## Elastic constant C33 and bulk modulus of crystals of space group P6_3/mmc that contain germanium

Below are 7 crystals of space group P6_3/mmc that contain germanium with their elastic constant C33 and bulk modulus. The values come from calculations with PET-OMAD-S, run in UPET 0.3.1.

```
crystal   C33 (GPa)  bulk modulus (GPa)
Ti3SiGe2      167.4              115.36
SiGe3C2       180.5               99.07
Sc2Ge         164.1               79.70
SiGe          158.4               77.07
LaSiGe        115.9               72.93
InGeB          69.7               63.58
Li9Ge4        105.2               34.61
```

The largest value of the bulk modulus is 115.36 GPa, for Ti3SiGe2. The smallest is 34.61 GPa, for Li9Ge4. The bulk modulus and the elastic constant C33 tend to rise together. A higher bulk modulus mostly goes with a higher elastic constant C33. One exception is Ti3SiGe2. It has a higher bulk modulus than SiGe3C2 (115.36 GPa against 99.07 GPa), but a lower elastic constant C33 (167.4 GPa against 180.5 GPa). Split the table into the 4 crystals that contain silicon and the rest. The mean bulk modulus is 91.11 GPa for the first group and 59.30 GPa for the second.